The table lists 9 crystals of three elements with their Young's modulus and bulk modulus. We calculated these values with MACE-MPA-0, using MACE 0.3.16.

| crystal | structure | Young's modulus (GPa) | bulk modulus (GPa) |
|---|---|---|---|
| HfMoO5 | Pmc2_1 | 36 | 26 |
| RbBiSe2 | R-3m | 44 | 30 |
| Al3In2As5 | C2 | 72 | 67 |
| In5P3N2 | R3m | 80 | 77 |
| CaMgO2 | Pmn2_1 | 87 | 83 |
| CaHfSi2 | Amm2 | 153 | 95 |
| MgZrN2 | P3m1 | 172 | 151 |
| IrRuO4 | Cmmm | 226 | 254 |
| MnFeB2 | P2_1/m | 424 | 226 |

We observe a positive trend between the Young's modulus and the bulk modulus. Exceptions may occur. MnFeB2 and IrRuO4 run against this trend. MnFeB2 has the higher Young's modulus (424 GPa against 226 GPa). Yet its bulk modulus is lower (226 GPa against 254 GPa). Among these crystals, the Young's modulus is highest for MnFeB2 (424 GPa). It is lowest for HfMoO5 (36 GPa).